Below are the minimum direct gap and effective electron mass for 6 crystals that contain germanium. I computed every value with AM05 in SIESTA. Geometries: relaxed earlier with r2SCAN, then kept fixed for these calculations.

| crystal | minimum direct gap (eV) | electron mass (mₑ) |
|---|---|---|
| TiSiGeO6 (P2) | 4.3 | 2.646 |
| TiGeO4 (P312) | 4.0 | 1.676 |
| ZrSi2GeO8 (P3m1) | 4.6 | 0.877 |
| HfSi2GeO8 (P3m1) | 4.6 | 0.792 |
| SiGeO4 (P6_3mc) | 4.4 | 0.607 |
| Si2GePbO8 (P3m1) | 0.7 | 0.553 |

The effective electron mass does not follow the minimum direct gap in any obvious way here.